### Crystals that contain gallium: maximum atomic spin moment and formation energy

The maximum atomic spin moment and formation energy shown below were computed for 15 crystals that contain gallium using PBE in VASP 6.6.1. Whether all of these crystals can be prepared is not something these calculations can show, and a number of them exist only on paper.

| crystal | structure | max. spin moment of an atom (μB) | formation energy (eV/atom) |
|---|---|---|---|
| Ce2AlGaO6 | R-3 | 1.0 | −2.88 |
| Ca3Ga4Ni4 | I-43m | 0.0 | −0.49 |
| Sc4MnGa3 | I4/mcm | 3.2 | −0.48 |
| Lu4Al6Ga6Co | Im-3m | 0.0 | −0.48 |
| Sc2Ga9Co3 | Cmcm | 0.0 | −0.45 |
| V6Ga16Rh7 | Fm-3m | 1.8 | −0.36 |
| K2GaNiAs2 | Cmce | 0.0 | −0.33 |
| Ga9NiRh | Pc | 0.0 | −0.25 |
| Mn3Ga2InNi6 | P-3m1 | 3.4 | −0.22 |
| Nb3Cr2Al2Ga11 | Cmmm | 2.3 | −0.21 |
| Ga2Ni2Sn | P-4c2 | 0.0 | −0.16 |
| CaCr2Ga9 | P6/mmm | 1.3 | −0.12 |
| Mn4Al7Ga6Ge4 | F-43m | 0.5 | −0.08 |
| Mn2Zn3Ga2 | Pnma | 2.9 | −0.01 |
| Ca2Cr15Ga2 | R-3m | 0.0 | 0.35 |

For these crystals, the formation energy and the maximum atomic spin moment appear to vary independently of one another.